Listed below are the Debye temperature, mean nearest-neighbour distance and shear modulus of 7 crystals that contain oxygen, as calculated with PBE in VASP.

```json
[
  {"crystal": "AlHO2 (Pmn2_1)", "elastic Debye temperature (K)": 1053.28, "mean nearest-neighbour distance (Å)": 1.37, "shear modulus (GPa)": 133.1},
  {"crystal": "TaSbO5 (Cmcm)", "elastic Debye temperature (K)": 472.64, "mean nearest-neighbour distance (Å)": 1.91, "shear modulus (GPa)": 75.4},
  {"crystal": "NaNbO3 (R3c)", "elastic Debye temperature (K)": 453.26, "mean nearest-neighbour distance (Å)": 2.00, "shear modulus (GPa)": 43.6},
  {"crystal": "AlIn3O6 (R3)", "elastic Debye temperature (K)": 485.87, "mean nearest-neighbour distance (Å)": 2.02, "shear modulus (GPa)": 72.3},
  {"crystal": "LuTaO4 (Cmmm)", "elastic Debye temperature (K)": 445.47, "mean nearest-neighbour distance (Å)": 2.03, "shear modulus (GPa)": 89.0},
  {"crystal": "BaIrO3 (cubic perovskite)", "elastic Debye temperature (K)": 348.11, "mean nearest-neighbour distance (Å)": 2.21, "shear modulus (GPa)": 57.0},
  {"crystal": "HgO (wurtzite)", "elastic Debye temperature (K)": 112.30, "mean nearest-neighbour distance (Å)": 2.28, "shear modulus (GPa)": 7.4}
]
```

HgO has the largest mean nearest-neighbour distance of all entries (2.28 Å), while AlHO2 has the smallest (1.37 Å). In most cases, the crystal with the higher Debye temperature has the smaller mean nearest-neighbour distance. An exception: AlIn3O6 has a Debye temperature of 485.87 K and TaSbO5 one of 472.64 K, so the Debye temperature of AlIn3O6 is higher. Even so, the mean nearest-neighbour distance of AlIn3O6 (2.02 Å) is larger than that of TaSbO5 (1.91 Å).